The following 11 crystals that contain strontium are listed with their density of states near the Fermi level and volume per atom, as calculated in GPAW with PBE. Mean atomic mass is fixed by the formula and is not a calculated quantity. Volumes from PBE are usually slightly above measured values, which makes densities slightly too low.

```
crystal             DOS within 0.2 eV of the Fermi level (states/eV per atom)  volume per atom (Å³)  mean atomic mass (u)
SrCaRe2Bi4 (P4mm)                                                        0.75                 27.17                167.00
SrRh2P2 (I4/mmm)                                                         0.68                 18.85                 71.08
Sr2TiIrS6 (I4/m)                                                         0.44                 20.90                 60.77
SrGaNi2Si (I4mm)                                                         0.61                 17.88                 60.56
BaSrHfNbO6 (F-43m)                                                       0.23                 14.15                 59.23
SrFe2P2 (I4/mmm)                                                         0.53                 16.71                 52.25
Sr2MgIrO6 (Fm-3m)                                                        0.69                 12.54                 48.78
SrRuO3 (I4/mcm)                                                          0.43                 12.39                 47.34
Sr2TiNbO6 (I4/m)                                                         0.22                 12.77                 41.20
Sr2MnCoO5 (P4/mmm)                                                       0.67                 12.63                 41.01
SrFeC2N (P4/mmm)                                                         0.80                 12.66                 36.30
```

- The largest volume per atom belongs to SrCaRe2Bi4, at 27.17 Å³. The smallest belongs to SrRuO3, at 12.39 Å³.
- As a tendency, mean atomic mass is higher in crystals whose volume per atom is larger.
- SrFeC2N and SrRuO3 depart from this. The volume per atom of SrFeC2N is larger (12.66 Å³ against 12.39 Å³), but its mean atomic mass is lower (36.30 u against 47.34 u).
- Mean volume per atom: 12.90 Å³ for the 5 crystals that contain oxygen, 19.03 Å³ for the rest.